**Point defects in crystals that contain niobium: maximum shift of a host atom, density of states near the Fermi level and defect formation energy**

The table lists the maximum shift of a host atom, density of states near the Fermi level and defect formation energy of 17 point defects in crystals that contain niobium, calculated with PBE+D3(BJ) in GPAW.

| crystal | crystal structure | defect | max. shift of a host atom (Å) | DOS within 0.4 eV of the Fermi level (states/eV per atom) | defect formation energy (eV) |
|---|---|---|---|---|---|
| NbWS4 | P-6m2 | Nb vacancy, cell of 23 atoms | 0.06 | 0.28 | 5.75 |
| NbMoSe3S | P3m1 | Se vacancy (site 1 of 3), cell of 23 atoms | 0.24 | 0.29 | 2.52 |
| NbMo3S8 | P-6m2 | H interstitial, cell of 37 atoms | 0.09 | 0.30 | 1.26 |
| NbWSeS3 | P3m1 | Nb-on-Se antisite, +2% biaxial strain in the (0001) plane, cell of 24 atoms | 0.16 | 0.32 | 2.61 |
| NbW2MoS8 | P-6m2 | Nb interstitial, cell of 37 atoms | 1.43 | 0.37 | 1.29 |
| NbMoSe2S2 | P-6m2 | Se-on-S antisite, cell of 24 atoms | 0.03 | 0.40 | 0.38 |
| NbW3Se4S4 | Pm | Se-on-W antisite (next to 2 S and 4 Se), cell of 24 atoms | 0.18 | 0.40 | 5.04 |
| TaNbW2Se8 | P-6m2 | Se vacancy (site 4 of 4), cell of 35 atoms | 0.06 | 0.42 | 3.11 |
| NbMoS4 | P-3m1 | Mo vacancy, cell of 35 atoms | 0.32 | 0.42 | 6.33 |
| NbWMo2S8 | P3m1 | Mo vacancy (site 2 of 2), cell of 35 atoms | 0.10 | 0.43 | 6.92 |
| NbWSe2S2 | P-6m2 | Se-on-W antisite, cell of 24 atoms | 0.14 | 0.52 | 5.12 |
| TaNbSe3S | P3m1 | Nb vacancy, cell of 23 atoms | 0.10 | 0.58 | 4.98 |
| NbSe2 | P6_3/mmc | Nb vacancy, cell of 23 atoms | 0.08 | 0.59 | 4.37 |
| NbS2 | P6_3/mmc | Nb vacancy, cell of 23 atoms | 0.06 | 0.61 | 2.29 |
| NbVSe4 | P-6m2 | Se vacancy (next to 3 V), cell of 23 atoms | 0.70 | 0.63 | 2.08 |
| NbSnSe4 | P-3m1 | Sn vacancy, cell of 23 atoms | 0.13 | 0.67 | 3.60 |
| NbTeSe | P3m1 | Se vacancy (site 3 of 4), cell of 35 atoms | 0.61 | 0.67 | 2.77 |

The density of states near the Fermi level and the maximum shift of a host atom appear unrelated for these crystals. The defects carry no charge, and the atoms added or removed are exchanged with the pure elements.